The table covers 8 crystals that contain aluminium. Their Debye temperature, bulk modulus and shear modulus were not measured but calculated, using PET-OMat-S as implemented in UPET 0.3.1.

```
crystal	structure	elastic Debye temperature (K)	bulk modulus (GPa)	shear modulus (GPa)
CrAlB3	Cm	934.32	212	142
Al10WMo	P321	597.87	143	101
Al5InP6	Cm	470.11	78	44
ScAlInBP4	Cm	418.01	70	40
Al4Ni2IrRu	Pmm2	410.55	183	69
Al2Ru	antifluorite	342.20	128	35
AlS	rock salt	333.87	89	18
ScAlP2	P3m1	296.23	67	15
```

Where the Debye temperature was higher, the shear modulus was mostly higher too. Not every pair followed it. Al5InP6 had a higher Debye temperature than Al4Ni2IrRu (470.11 K against 410.55 K), but a shear modulus of 44 GPa, which was lower than the 69 GPa of Al4Ni2IrRu. The Debye temperature was highest for CrAlB3 and lowest for ScAlP2, with values of 934.32 K and 296.23 K.